**The maximum shift of a host atom, defect formation energy and outward shift of the neighbours of point defects in crystals that contain iron as calculated**

Listed here are the maximum shift of a host atom, defect formation energy and outward shift of the neighbours of 18 point defects in crystals that contain iron, each value calculated with PBEsol in Quantum ESPRESSO.

```
crystal	crystal structure	defect	max. shift of a host atom (Å)	defect formation energy (eV)	mean outward shift of neighbours (Å)
FeNi2Pd	P4/mmm	Ni-on-Pd antisite, cell of 32 atoms	0.053	0.021	-0.05
FeSi	P2_13	Fe vacancy, cell of 31 atoms	0.190	0.173	-0.04
Mn3Fe5	Im-3m	Fe vacancy (next to 8 Fe), cell of 31 atoms	0.065	2.678	-0.06
FePd3	Cu3Au type	Pd-on-Fe antisite, cell of 32 atoms	0.036	0.226	0.04
FeNiPt2	P4/mmm	Ni vacancy, cell of 31 atoms	0.024	1.604	-0.02
FeF2	P4_2/mnm	F vacancy, cell of 23 atoms	0.140	5.157	-0.09
VAlFe2	Heusler	V-on-Al antisite, cell of 32 atoms	0.039	1.081	-0.04
FeNi6Pt	P4/mmm	Ni vacancy (next to 8 Ni and 4 Pt), cell of 31 atoms	0.072	1.448	-0.02
FeNi	R-3m	Ni-on-Fe antisite, cell of 32 atoms	0.010	-0.219	-0.01
MnFeCo3Ni3	R-3m	Fe-on-Co antisite, cell of 32 atoms	0.034	0.162	0.01
FePt3	Cu3Au type	Fe vacancy, cell of 31 atoms	0.010	1.048	-0.01
NbFeSb	half-Heusler	Nb-on-Sb antisite, cell of 24 atoms	0.095	2.627	-0.10
NaFeO2	C2/m	Na vacancy, cell of 31 atoms	0.219	1.647	0.12
Li2Fe2AsP	Cmm2	Fe-on-P antisite, +1% biaxial strain in the (110) plane, cell of 24 atoms	0.158	4.070	-0.01
MnFeNi6	Fm-3m	Fe-on-Mn antisite, cell of 32 atoms	0.014	0.011	-0.01
Al2FeB6	C2/m	B vacancy (site 2 of 3), cell of 26 atoms	0.152	1.894	0.01
Fe2Se3O9	P6_3/m	Fe vacancy, cell of 27 atoms	0.903	4.149	0.54
La2AlFeO6	R-3	Al vacancy, cell of 39 atoms	0.249	6.273	0.17
```

In most pairs of crystals, the one with the higher defect formation energy also has the larger maximum shift of a host atom. The tendency does not hold for the Fe vacancy in Mn3Fe5 and the Fe vacancy in FeSi. The defect formation energy of the Fe vacancy in Mn3Fe5 is higher (2.678 eV against 0.173 eV), but its maximum shift of a host atom (0.065 Å) is smaller than that of the Fe vacancy in FeSi (0.190 Å). No crystal here has a defect formation energy above that of the Al vacancy in La2AlFeO6 (6.273 eV) or below that of the Ni-on-Fe antisite in FeNi (-0.219 eV).

All defects are treated as neutral. Their energies refer to exchange of atoms with the pure elements.